Calculated volume per atom and effective electron mass of crystals that contain germanium

For 8 crystals that contain germanium, we calculated the volume per atom and effective electron mass with r2SCAN+D3(BJ) as implemented in GPAW.

```json
[
  {"crystal": "GeAs", "structure": "C2/m", "volume per atom (Å³)": 23.44, "electron mass (mₑ)": 0.119},
  {"crystal": "SiGeBi2Te6", "structure": "P31m", "volume per atom (Å³)": 33.71, "electron mass (mₑ)": 0.212},
  {"crystal": "GePbP2", "structure": "P3m1", "volume per atom (Å³)": 27.25, "electron mass (mₑ)": 0.323},
  {"crystal": "GeO2", "structure": "Fd-3m", "volume per atom (Å³)": 20.99, "electron mass (mₑ)": 0.328},
  {"crystal": "GeSnSe3S", "structure": "P3m1", "volume per atom (Å³)": 23.67, "electron mass (mₑ)": 0.372},
  {"crystal": "SiGeS4", "structure": "I4_1/a", "volume per atom (Å³)": 21.41, "electron mass (mₑ)": 0.393},
  {"crystal": "Si3GeS8", "structure": "I-42m", "volume per atom (Å³)": 21.07, "electron mass (mₑ)": 0.586},
  {"crystal": "Cs2GeF6", "structure": "Fm-3m", "volume per atom (Å³)": 19.74, "electron mass (mₑ)": 0.617}
]
```

The volume per atom is largest for SiGeBi2Te6 and smallest for Cs2GeF6. A larger volume per atom generally goes with a smaller effective electron mass, although not in every case. A departure from this pattern appears for GePbP2 and GeAs. The volume per atom is larger for GePbP2 (27.25 Å³) than for GeAs (23.44 Å³), yet the effective electron mass is larger for GePbP2 (0.323 mₑ) than for GeAs (0.119 mₑ). GeO2 and Si3GeS8 match closely in volume per atom (20.99 Å³, 21.07 Å³) but not in effective electron mass (0.328 mₑ, 0.586 mₑ).